What follows is a table of 14 crystals of space group R3 that contain oxygen. The maximum atomic spin moments in it were calculated at the r2SCAN level with the unnamed plane-wave code. The crystal structures were relaxed beforehand with PBE, not with the method used for these values. Only the mean atomic mass is not a result of the calculations, since it is just the formula weight divided by the number of atoms.

| crystal | mean atomic mass (u) | max. spin moment of an atom (μB) |
|---|---|---|
| LaFe2RuO6 | 44.77 | 3.74 |
| TiIn3O6 | 48.83 | 0.32 |
| GdGa3O6 | 46.24 | 6.83 |
| VAlNi2O6 | 29.13 | 1.59 |
| TiRu2BiO6 | 55.50 | 0.44 |
| MnBiO3 | 62.38 | 3.95 |
| VMn2AlO6 | 28.38 | 3.84 |
| VAlCo2O6 | 29.18 | 2.46 |
| FeRuBi2O6 | 67.09 | 3.74 |
| MnCoRu2O6 | 41.20 | 2.70 |
| Fe2RuBiO6 | 51.77 | 3.73 |
| Cu2GeSnO6 | 41.44 | 0.71 |
| CoNi3O6 | 33.10 | 1.25 |
| VCr2AlO6 | 27.79 | 2.48 |

For these crystals, knowing the maximum atomic spin moment doesn't tell you much about the mean atomic mass. In this set, GdGa3O6 has the largest maximum atomic spin moment, 6.83 μB, and TiIn3O6 the smallest, 0.32 μB.

Bear in mind that some of these crystals exist only on paper, and calculations of this kind cannot tell whether all of them can be made.